This table gives calculated density and mean nearest-neighbour distance for 13 crystals that contain tungsten. The method is PBEsol, and the calculations were done in VASP 6.6.1. The mean atomic mass is given for reference. It is derived from the formula, not computed.

| crystal | density (g/cm³) | mean atomic mass (u) | mean nearest-neighbour distance (Å) |
|---|---|---|---|
| Mg3WO6 (P2_1/c) | 5.7 | 35 | 1.96 |
| WSO2 (P4/mmm) | 6.1 | 62 | 2.01 |
| NbWO5 (Pmmm) | 6.3 | 51 | 1.91 |
| WS2 (I-42d) | 6.5 | 83 | 2.26 |
| La2WO6 (P2_12_12_1) | 7.1 | 62 | 2.03 |
| VWSi4 (P4/mmm) | 7.4 | 58 | 2.54 |
| AlAgW2O8 (C2/c) | 7.8 | 53 | 1.88 |
| WP (zinc blende) | 9.2 | 107 | 2.33 |
| TiAlWMo (F-43m) | 9.6 | 89 | 2.71 |
| WMo2 (P-3m1) | 13.1 | 125 | 2.69 |
| AlW3C2 (P6_3/mmc) | 13.5 | 100 | 2.23 |
| Fe2NiW2 (Cmmm) | 14.5 | 108 | 2.53 |
| HfWCN (P4/mmm) | 14.9 | 97 | 2.19 |

As a rule here, the mean nearest-neighbour distance is larger in crystals whose mean atomic mass is higher. Not every crystal fits. HfWCN has the higher mean atomic mass (97 u, against 58 u for VWSi4) but the smaller mean nearest-neighbour distance (2.19 Å, against 2.54 Å).